Calculated density and volume per atom for crystals that contain nitrogen

This entry gives density and volume per atom for 10 crystals that contain nitrogen. The values come from PBE calculations in VASP. Unlike the other columns, the mean atomic mass is derived from the formula.

```
crystal,structure,mean atomic mass (u),density (g/cm³),volume per atom (Å³)
Ta2N,P1,125.30,15.32,13.6
Ni2N,P6_3/mmc,43.80,7.69,9.5
LaAl3N2,I4mm,41.31,4.26,16.1
ZnSnN2,P-3m1,53.03,7.30,12.1
MgSnN,P4/mmm,52.34,5.62,15.5
Si6N,Pm-3m,26.07,1.60,27.1
Mn3AlN,Cmmm,41.16,3.60,19.0
MgSn2N2,P4mm,57.95,5.10,18.9
Cs2CaPtC6N6,Fm-3m,41.07,2.80,24.3
In3PN2,P6/mmm,67.24,6.48,17.2
```

For volume per atom, the top value is 27.1 Å³, for Si6N. The bottom value is 9.5 Å³, for Ni2N. The density mostly runs against the volume per atom. A larger volume per atom tends to mean a lower density. Ta2N goes against this: its volume per atom is larger than that of Ni2N (13.6 Å³ against 9.5 Å³), yet its density is higher (15.32 g/cm³ against 7.69 g/cm³). Ta2N: more volume per atom than Ni2N, yet denser. Cause: mean atomic mass 125.30 u against 43.80 u.